Table of mean nearest-neighbour distance, maximum atomic spin moment and degree of spin polarisation near the Fermi level for crystals of space group P-4m2

Here we give the mean nearest-neighbour distance, maximum atomic spin moment and degree of spin polarisation near the Fermi level of 8 crystals of space group P-4m2. The values come from PBE calculations in VASP 6.6.1.

| crystal | mean nearest-neighbour distance (Å) | max. spin moment of an atom (μB) | degree of spin polarisation (%) |
|---|---|---|---|
| CrFeNi3Pt3 | 2.603 | 3.1 | 19 |
| Mn3Zn2Cr3C2 | 2.096 | 2.4 | 20 |
| La2FeMoGe2 | 2.755 | 2.4 | 21 |
| RbAlCuN2 | 2.200 | 0.3 | 29 |
| MnFe3CoNi3 | 2.485 | 2.8 | 37 |
| Mn2Co3Pd3 | 2.594 | 3.7 | 43 |
| NbVO4 | 1.971 | 1.7 | 82 |
| TiAlSb2 | 2.719 | 0.8 | 92 |

We see no clear link between the maximum atomic spin moment and the mean nearest-neighbour distance in these data.

These calculations do not show whether all of these crystals can be made. Some of them exist only on paper.